The table below lists 9 point defects in crystals that contain hafnium with their gap between filled and empty levels and distance to the site's neighbours. All values were calculated with r2SCAN+D3(BJ)-ATM in the unnamed code.

```
crystal   crystal structure                      defect  gap between filled and empty levels (eV)  mean distance to neighbours (Å)
Hf2Te3S3                  –             8.33% Zr, sheet                                       0.0                           2.6237
HfS3                 P2_1/m  Nb-doped, cell of 48 atoms                                       0.0                           2.5715
HfPtSi                 Pnma                    12.5% Au                                       0.0                           2.5430
HfSnS4                P-3m1                      25% Al                                       0.0                           2.4527
HfNb3O6                 R-3  La-doped, cell of 40 atoms                                       0.2                           2.3389
ThHf2O6               P-31m                     16.7% N                                       1.5                           2.2553
HfSiO4             I4_1/amd                     12.5% V                                       1.4                           2.1090
Hf3TiO8               P-43m  Sb-doped, cell of 48 atoms                                       0.6                           2.0148
HfTi3O8                Immm   V-doped, cell of 36 atoms                                       0.4                           1.9472
```

The 5 crystals that contain oxygen have a mean gap between filled and empty levels of 0.8 eV. For the others the mean is 0.0 eV. Crystals with a larger gap between filled and empty levels tend to have a smaller distance to the site's neighbours, though not in every case. Compare ThHf2O6 with 16.7% N with V-doped HfTi3O8: ThHf2O6 with 16.7% N has a larger gap between filled and empty levels (1.5 eV versus 0.4 eV), and still its distance to the site's neighbours of 2.2553 Å is larger than the 1.9472 Å of V-doped HfTi3O8.